Calculations with PET-MAD-S 1.6 in UPET supplied the Young's modulus, elastic constant C33 and elastic constant C13 shown here for 11 crystals of space group P4/mmm.

```
crystal,Young's modulus (GPa),C33 (GPa),C13 (GPa)
AlIr2W,370.06,350,164
CsWN2F,268.67,185,39
TiNbAl6,217.14,226,47
TiNbRu2,214.30,297,104
Ba2ZrPbO6,213.50,273,66
BaYSe2F,81.55,153,16
Cd6TeSe2S3,80.96,117,43
BaZrIn6,63.30,85,34
Ca2SnPCl3,54.01,108,17
Cs3Rb2Cl5,25.93,40,7
CuAgCl2,15.72,68,46
```

Values of elastic constant C13 range from 7 GPa for Cs3Rb2Cl5 up to 164 GPa for AlIr2W. In general, a higher elastic constant C13 goes with a higher elastic constant C33 in this table. For CuAgCl2 (elastic constant C13 46 GPa, elastic constant C33 68 GPa) and BaYSe2F (elastic constant C13 16 GPa, elastic constant C33 153 GPa), the tendency fails: the higher elastic constant C13 belongs to CuAgCl2, yet its elastic constant C33 is lower.